This table gives mean nearest-neighbour distance and density for 10 crystals of space group R3m. The values are not measured. They were calculated with PBEsol, using GPAW. The mean atomic mass follows from the chemical formula alone, so it is not a calculated result.

| crystal | mean nearest-neighbour distance (Å) | mean atomic mass (u) | density (g/cm³) |
|---|---|---|---|
| BeSiP2 | 2.17 | 25 | 2.49 |
| Si3Ge | 2.37 | 39 | 3.14 |
| ScGa3B3 | 1.95 | 41 | 4.07 |
| ZrTiSn2O6 | 2.00 | 47 | 5.89 |
| Si3Sn | 2.41 | 51 | 3.61 |
| AlB3SbAs3 | 2.18 | 51 | 4.97 |
| Si3Pb | 2.43 | 73 | 4.98 |
| ZnCdAsBr | 2.49 | 83 | 4.92 |
| In2SbAs | 2.68 | 107 | 5.69 |
| GeSnPb2 | 2.78 | 151 | 7.32 |

As a rule of thumb for this table, the higher the density, the higher the mean atomic mass. Not every pair of crystals follows it. Compare ZrTiSn2O6 and ZnCdAsBr. ZrTiSn2O6 has the higher density, 5.89 g/cm³ against 4.92 g/cm³. Its mean atomic mass, however, is lower: 47 u against 83 u. Why is ZnCdAsBr less dense than ZrTiSn2O6? Its atoms take up more room, with a volume per atom of 28.1 Å³ compared with 13.3 Å³. Since density is the mean atomic mass divided by the volume per atom, this outweighs the heavier atoms of ZnCdAsBr.